Here we look at 14 crystals of space group Cmmm. For each one, the table gives the volume per atom and density of states near the Fermi level, calculated with PBE using VASP.

```
crystal     volume per atom (Å³)  DOS within 0.2 eV of the Fermi level (states/eV per atom)
MgCdSn2Se4                  25.2                                                      0.151
Al3PtRh2                    13.9                                                      0.264
CaMgHfGe2                   21.0                                                      0.290
VInS2O2                     15.6                                                      0.316
VMoSi4                      13.3                                                      0.359
HfTi3N4                     10.2                                                      0.428
CuPt                        14.2                                                      0.437
YGa2Pd                      19.9                                                      0.521
TaNb3P4                     16.3                                                      0.736
NbWSe4                      22.7                                                      0.740
NbVSe4                      22.6                                                      0.779
Ti2Ru3W                     14.8                                                      1.016
CoNiPdPt                    13.4                                                      1.258
PtIr3                       14.8                                                      1.260
```

The density of states near the Fermi level spans a range from 0.151 states/eV per atom for MgCdSn2Se4 up to 1.260 states/eV per atom for PtIr3. These are the lowest and highest values in the table. If we compare the density of states near the Fermi level with the volume per atom, no clear pattern appears. Knowing one of them here does not tell us much about the other. It is instructive to compare TaNb3P4 with NbWSe4. Their density of states near the Fermi level is almost the same (0.736 states/eV per atom and 0.740 states/eV per atom), yet the volume per atom is 16.3 Å³ for TaNb3P4 and 22.7 Å³ for NbWSe4.